This table covers 8 crystals that contain palladium. For each crystal it gives the shear modulus, Debye temperature, formation energy and longitudinal speed of sound. The values come from calculations with PBEsol in the unnamed code.

```
crystal             shear modulus (GPa)  elastic Debye temperature (K)  formation energy (eV/atom)  longitudinal speed of sound (km/s)
Ni7Cu4PdSn4 (Pmmm)                   56                            338                     -0.1512                                4.98
Pd3PtSe8 (R-3)                       26                            222                     -0.2855                                3.97
AlPd8 (I4/mmm)                       57                            310                     -0.3136                                4.95
VPdPt (Pmmm)                        112                            392                     -0.4536                                5.37
NiPdSiGe (Pmc2_1)                    74                            422                     -0.5046                                5.73
PdGe (Pnma)                          52                            312                     -0.5109                                4.77
PdSnS (Pca2_1)                       49                            321                     -0.5732                                4.88
PdPtSi2 (Pmc2_1)                     75                            370                     -0.6824                                5.29
```

The shear modulus ranges from 26 GPa for Pd3PtSe8 to 112 GPa for VPdPt. Crystals with a higher longitudinal speed of sound mostly have a higher shear modulus as well. Not every pair follows the trend. For Ni7Cu4PdSn4, the longitudinal speed of sound is 4.98 km/s and the shear modulus is 56 GPa. For AlPd8, they are 4.95 km/s and 57 GPa. So Ni7Cu4PdSn4 has the higher longitudinal speed of sound but the lower shear modulus.